## The ionisation energy and minimum direct gap of films with (010) faces

Calculations with r2SCAN+D3(BJ) in the unnamed plane-wave code give the ionisation energy and minimum direct gap of the 13 films with (010) faces collected in the table.

| crystal | crystal structure | film | ionisation energy (eV) | minimum direct gap (eV) |
|---|---|---|---|---|
| Lu3InN4(010) | C2/m | 8.3 Å | 3.50 | 0.6 |
| BaSe2(010) | C2/c | 9.6 Å | 4.45 | 1.2 |
| YGaIn2N4(010) | Cm | 5.4 Å | 4.56 | 0.8 |
| In5AsP3N(010) | Imm2 | 4.1 Å | 5.10 | 0.7 |
| Zn2SiO4(010) | Pbam | 4.7 Å | 5.23 | 2.2 |
| AlGaInAs3(010) | Imm2 | 8.3 Å | 5.24 | 1.6 |
| SrAgBiSe3(010) | P2_1/m | 8.4 Å | 5.40 | 1.7 |
| LaSbO4(010) | Pbcn | 12.9 Å | 5.46 | 3.5 |
| Al2GaAsP2(010) | Imm2 | 5.9 Å | 5.65 | 0.9 |
| KNa2Cl3(010) | Immm | 11.8 Å | 6.69 | 5.8 |
| Si2N2O(010) | – | 8 Å, N at the surface | 6.76 | 3.7 |
| ScTaO4(010) | P2/c | 11.3 Å | 7.32 | 4.6 |
| SiGeO4(010) | Cmmm | 6.1 Å | 8.33 | 3.4 |

As a rule, though not always, the crystals whose minimum direct gap is larger are also those whose ionisation energy is higher. An exception is Zn2SiO4(010): its minimum direct gap is larger than that of Al2GaAsP2(010) (2.2 eV against 0.9 eV), yet its ionisation energy is lower (5.23 eV against 5.65 eV).

Among the crystals listed, 4 contain indium. Their minimum direct gap averages 0.9 eV, compared with 3.0 eV for the others. Looking down the column for minimum direct gap, we find the largest value for KNa2Cl3(010) (5.8 eV) and the smallest for Lu3InN4(010) (0.6 eV).